The maximum gap near the Fermi level, change in volume per atom and distance to the site's neighbours of 7 tantalum-doped crystals were computed with the unnamed plane-wave code, using PBE+D3(BJ), and are shown in the following table.

| crystal | crystal structure | defect | max. gap near the Fermi level (eV) | change in volume (%) | mean distance to neighbours (Å) |
|---|---|---|---|---|---|
| W4SeS7 | P3m1 | Ta-doped, cell of 48 atoms | 0.51 | 0.13 | 2.43 |
| W4Te3S5 | Cm | Ta-doped, cell of 24 atoms | 0.51 | 0.45 | 2.50 |
| WMoSe2S2 | P3m1 | Ta-doped, cell of 24 atoms | 0.52 | 0.52 | 2.50 |
| Mo4Se5S3 | Cm | Ta-doped, cell of 24 atoms | 0.56 | 0.42 | 2.53 |
| WMo3S8 | Cm | Ta-doped, cell of 48 atoms | 0.60 | -0.22 | 2.44 |
| W2MoS6 | Cm | Ta-doped, cell of 36 atoms | 0.79 | -0.15 | 2.44 |
| Zr2TiSnN4Cl4 | Fmm2 | Ta-doped, cell of 36 atoms | 0.88 | -0.26 | 2.02 |

If one sorts the crystals by distance to the site's neighbours, the change in volume per atom mostly increases along with it: a larger distance to the site's neighbours tends to come with a larger change in volume per atom. Compare Ta-doped Mo4Se5S3 with Ta-doped WMoSe2S2. The distance to the site's neighbours of Ta-doped Mo4Se5S3 is larger (2.53 Å against 2.50 Å), while its change in volume per atom is smaller (0.42 % against 0.52 %), contrary to the tendency.

No crystal in the table exceeds the change in volume per atom of Ta-doped WMoSe2S2, which is 0.52 %, and none falls below that of Ta-doped Zr2TiSnN4Cl4, which is -0.26 %. With a distance to the site's neighbours of 2.43 Å for Ta-doped W4SeS7 and 2.44 Å for Ta-doped WMo3S8, the two are almost equal in distance to the site's neighbours. Their change in volume per atom, however, differs clearly: 0.13 % against -0.22 %.